Band gap, effective electron mass, density and formation energy of crystals that contain sulfur: calculated values

For 11 crystals that contain sulfur, I calculated the band gap, effective electron mass, density and formation energy with r2SCAN in VASP. The results are in the table below.

```
crystal,band gap (eV),electron mass (mₑ),density (g/cm³),formation energy (eV/atom)
Mg2ScCuS4 (I-42m),2.197,1.00,2.72,-1.484
PtSnS4 (P-4m2),1.587,0.59,5.55,-0.497
KS (P-62m),1.824,0.51,1.94,-1.121
Ba3SeS2 (P-3m1),2.451,0.44,4.48,-2.415
Mg3CdTe2S2 (Cmm2),1.824,0.24,3.71,-1.138
AlGaAg2S4 (P222_1),1.987,0.22,4.29,-0.780
CaHgSO (P6_3mc),1.169,0.22,5.99,-1.572
MgHgS2 (I-42d),1.698,0.21,4.95,-0.920
AlAgTeS (Pmm2),0.324,0.20,4.80,-0.385
Zn4Te3S (Cm),1.129,0.17,5.36,-0.615
MgZnHgS3 (P3m1),1.281,0.16,4.72,-0.913
```

Of the crystals in the table, Mg2ScCuS4 has the largest effective electron mass, at 1.00 mₑ, and MgZnHgS3 has the smallest effective electron mass, at 0.16 mₑ. There is a general tendency for the band gap to be larger where the effective electron mass is larger. An exception can be seen in PtSnS4, whose effective electron mass (0.59 mₑ) is larger than that of AlGaAg2S4 (0.22 mₑ), while its band gap (1.587 eV) is smaller than that of AlGaAg2S4 (1.987 eV). Of the crystals in the table, 3 contain mercury. Their mean effective electron mass is 0.20 mₑ, while that of the others is 0.42 mₑ.